This table holds the change in volume per atom and distance to the site's neighbours that I calculated for 17 point defects in crystals that contain silicon. The calculations were done with MACE-MPA-0 in MACE 0.3.16.

| crystal | crystal structure | defect | change in volume (%) | mean distance to neighbours (Å) |
|---|---|---|---|---|
| SiO2 | P3_221 | 16.7% N | 6.83 | 1.6841 |
| Al2Si | I4/mmm | Zn-doped, cell of 27 atoms | 1.25 | 2.8200 |
| CoNi3Si8 | Pm-3m | 6.25% As | 1.32 | 2.3906 |
| BaSiN2 | Cmce | C-doped, cell of 32 atoms | 0.77 | 1.8230 |
| Ni2Pd2SiGe3 | Pm | Al-doped, cell of 32 atoms | 0.48 | 2.5976 |
| CoNiPt2Si2 | R3m | 12.5% Zn | 0.71 | 2.4846 |
| Si2GeN4 | P2_1/m | Se-doped, cell of 28 atoms | 3.37 | 2.3042 |
| SiGe5 | P6_3mc | Mn-doped, cell of 36 atoms | 0.40 | 2.4837 |
| ZrSi | Pnma | 6.25% Al, −1.6% biaxial strain in the (001) plane | 0.36 | 2.7202 |
| SiGeN2O | P2_1 | B-doped, cell of 30 atoms | −3.25 | 1.5640 |
| SiGe2Sn | R3m | 14.3% Bi | 0.76 | 2.7062 |
| SiGe | zinc blende | 12.5% Ga | 1.07 | 2.4317 |
| TiSi | Cmmm | Hf-doped, cell of 32 atoms | 1.39 | 2.8279 |
| TiPtSi | half-Heusler | Ni-doped, cell of 24 atoms | −1.62 | 2.4716 |
| Zr2HfTiSi4 | Pm | Nb-doped, cell of 32 atoms | 0.14 | 2.7305 |
| ZrHf2TiSi8 | C222 | 6.25% Al | 0.51 | 2.7719 |
| Ni2SiGe | Pmc2_1 | 12.5% Co | 0.09 | 2.5231 |

The change in volume per atom and the distance to the site's neighbours do not appear to be related in any clear way here. With changes in volume per atom of 0.77 % and 0.76 %, C-doped BaSiN2 and SiGe2Sn with 14.3% Bi are nearly alike in this respect, but not in distance to the site's neighbours, which is 1.8230 Å and 2.7062 Å.